Calculated values of band gaps across crystals that contain antimony

Using r2SCAN as implemented in GPAW 26.7.0, we computed the band gaps of 12 crystals that contain antimony. The table below summarizes these values. Unlike the other columns, the mean atomic mass comes from the formula rather than from the calculations.

```
crystal,structure,band gap (eV),mean atomic mass (u)
Al3Sb2As,Cc,1.5,66.6
In3AgSbAsSe2,Pmm2,0.0,100.9
AuSbTeSe,R3m,0.0,131.3
MnAlSbS,R3m,0.7,58.9
BiSbO3,R-3,2.5,75.7
VGe2Sb,R3m,0.0,79.5
GaB2Sb2As,Imm2,0.6,68.3
LiSbS2,P3m1,0.7,48.2
Ga3InSb4,I-42m,0.2,101.4
K3Sb,P6_3/mmc,0.8,59.8
In8SbAs6P,Cm,0.0,95.1
Li6BiSb,Pmmn,0.9,46.5
```

- Of the entries, 3 crystals contain indium, and their mean band gap is 0.1 eV, whereas the remaining crystals average 0.9 eV.
- Crystals with a larger band gap tend to have a lower mean atomic mass.
- An exception is BiSbO3: its band gap is larger than that of LiSbS2 (2.5 eV against 0.7 eV), yet its mean atomic mass is higher (75.7 u against 48.2 u).